# Computed elastic constant C13 and volume per atom, crystals of two elements

The data set covers 13 crystals of two elements. Their elastic constant C13 and volume per atom are computed values, from PBEsol calculations run in GPAW 26.7.0.

```
crystal          C13 (GPa)  volume per atom (Å³)
CuIr (WC type)       157.3                 13.05
NbP (WC type)        158.9                 15.58
FeCo (WC type)       169.7                  9.96
MgI2 (P6_3/mmc)       10.6                 40.34
NaC (I4_1/acd)        18.0                 17.50
SiGe (wurtzite)       30.8                 21.42
TaP (WC type)        172.0                 15.53
BeSe (wurtzite)       32.5                 16.99
FeB2 (P6/mmm)        225.1                  7.11
SiO2 (P3_121)         10.7                 12.86
Tl2Te5 (I4/m)          9.6                 33.42
BaI2 (P-62m)          19.1                 40.36
AgO (P4_2/mmc)       120.1                 14.31
```

The values of elastic constant C13 span from 9.6 GPa (Tl2Te5) up to 225.1 GPa (FeB2). In most cases, the entries with a higher elastic constant C13 are those with a smaller volume per atom. One counter-example is NbP, whose elastic constant C13 of 158.9 GPa is higher than the 10.7 GPa of SiO2. Even so, its volume per atom is larger, at 15.58 Å³ compared with 12.86 Å³.